# On the surface energy and work function of films with (100) faces

Calculations with RPBE in SIESTA gave the surface energy and work function of 9 films with (100) faces, which are collected in the table below.

<table>
<tr><th>crystal</th><th>crystal structure</th><th>film</th><th>surface energy (J/m²)</th><th>work function (eV)</th></tr>
<tr><td>VMnO4(100)</td><td>Cmmm</td><td>12.6 Å</td><td>0.465</td><td>6.260</td></tr>
<tr><td>CuAg2Sn(100)</td><td>Pmmn</td><td>7.1 Å</td><td>0.670</td><td>4.144</td></tr>
<tr><td>HfWO4(100)</td><td>Cmmm</td><td>10.2 Å</td><td>0.806</td><td>4.503</td></tr>
<tr><td>ZrNiGe2(100)</td><td>Pmn2_1</td><td>3.9 Å</td><td>1.060</td><td>4.117</td></tr>
<tr><td>InNi2Sb(100)</td><td>Pmn2_1</td><td>5.7 Å</td><td>1.066</td><td>4.127</td></tr>
<tr><td>Si2C(100)</td><td>Imm2</td><td>4.8 Å</td><td>1.717</td><td>5.056</td></tr>
<tr><td>Ti7C2N5(100)</td><td>C2/m</td><td>9.4 Å</td><td>1.857</td><td>2.665</td></tr>
<tr><td>NiSi(100)</td><td>Pnma</td><td>10.2 Å</td><td>2.024</td><td>4.572</td></tr>
<tr><td>WMoSi4(100)</td><td>C2/m</td><td>7.8 Å</td><td>2.301</td><td>4.362</td></tr>
</table>

Within this table, the work function showed no consistent dependence on the surface energy. No crystal in the table exceeded VMnO4(100) in work function (6.260 eV), and none fell below Ti7C2N5(100) (2.665 eV).